Calculated elastic constant C44, volume per atom and elastic constant C12 of crystals of the CsCl type

Calculations with SevenNet-0 in SevenNet 0.13.0 were made for 8 crystals of the CsCl type, and the elastic constant C44, volume per atom and elastic constant C12 obtained from them are listed below.

| crystal | C44 (GPa) | volume per atom (Å³) | C12 (GPa) |
|---|---|---|---|
| LiAg | 12.6 | 16.1 | 39.5 |
| GdCu | 21.6 | 21.6 | 53.6 |
| CdAg | 20.1 | 19.7 | 73.7 |
| ZnAg | 18.9 | 16.3 | 90.0 |
| YIr | 36.4 | 20.3 | 110.0 |
| AlRu | 64.8 | 13.6 | 144.9 |
| CuPd | 77.9 | 13.7 | 159.2 |
| AlNi | 65.0 | 12.0 | 163.0 |

The volume per atom ranged from 12.0 Å³ for AlNi to 21.6 Å³ for GdCu. Where the volume per atom was larger, the elastic constant C12 was mostly lower. An exception was found in YIr and LiAg. Although the volume per atom was larger for YIr (20.3 Å³) than for LiAg (16.1 Å³), the elastic constant C12 of YIr was higher: 110.0 GPa against 39.5 GPa. The crystals LiAg and ZnAg had nearly the same volume per atom, 16.1 Å³ and 16.3 Å³, but clearly different values of the elastic constant C12: 39.5 GPa and 90.0 GPa.